Below are degree of spin polarisation near the Fermi level, mean nearest-neighbour distance and density for 11 crystals that contain chromium. The values come from PBE calculations run in VASP.

```
crystal	structure	degree of spin polarisation (%)	mean nearest-neighbour distance (Å)	density (g/cm³)
Cr4MoN5	R-3m	61	2.079	6.7
Cr2AsP	Pmn2_1	30	2.335	6.6
Mg2TiCrO6	P4/mmm	99	2.032	3.8
La2VCrO6	P4/mmm	54	2.107	6.6
CrSnS4	Cmmm	70	2.396	4.0
ZrCrCu6	Pmm2	7	2.566	7.9
Hf2CrN3	I4/mmm	7	2.135	11.3
CrO2	P4_2/mnm	100	1.909	4.8
ZrHf2Cr2N5	I4/mmm	21	2.094	9.5
Hf2CrMoN4	P4mm	5	2.136	10.8
CrMoSiGe	P2_1	19	2.438	7.3
```

Sorting by degree of spin polarisation near the Fermi level brings out an inverse trend. A higher degree of spin polarisation near the Fermi level generally means a lower density. Cr4MoN5 and Cr2AsP go against this. Cr4MoN5 has the higher degree of spin polarisation near the Fermi level (61 % against 30 %), yet its density is higher: 6.7 g/cm³ against 6.6 g/cm³. CrO2 has the highest degree of spin polarisation near the Fermi level in the table, 100 %. Hf2CrMoN4 has the lowest, 5 %. Split the table into the 3 crystals that contain oxygen and the rest. The mean degree of spin polarisation near the Fermi level is 84 % in the first group and 28 % in the second.